Table 1 lists the formation energy, net spin moment per atom and mean nearest-neighbour distance of 8 crystals of space group I4/mmm. I calculated all values with PBEsol in VASP.

```
crystal     formation energy (eV/atom)  net moment per atom (μB)  mean nearest-neighbour distance (Å)
Ti3Cu4                          −0.135                      0.05                                2.562
Sr3Mn2O7                        −2.486                      0.50                                2.061
TiGa5Fe2                        −0.274                      0.40                                2.523
K3Mo2Br10O                      −1.268                      0.19                                2.587
Rb3FeF6                         −2.515                      0.50                                2.167
AlFeCoNi                        −0.324                      1.04                                2.441
CeCu2Ge2                        −0.518                      0.08                                2.562
Fe4CoNi3                        −0.021                      1.64                                2.474
```

Of the crystals in the table, Fe4CoNi3 has the largest net spin moment per atom, 1.64 μB, and Ti3Cu4 has the smallest, 0.05 μB. On the whole, the mean nearest-neighbour distance falls as the net spin moment per atom rises: where the net spin moment per atom is larger, the mean nearest-neighbour distance is mostly smaller. The trend breaks down for Fe4CoNi3 relative to Sr3Mn2O7. Its net spin moment per atom is larger, at 1.64 μB against 0.50 μB, but its mean nearest-neighbour distance is larger, at 2.474 Å against 2.061 Å.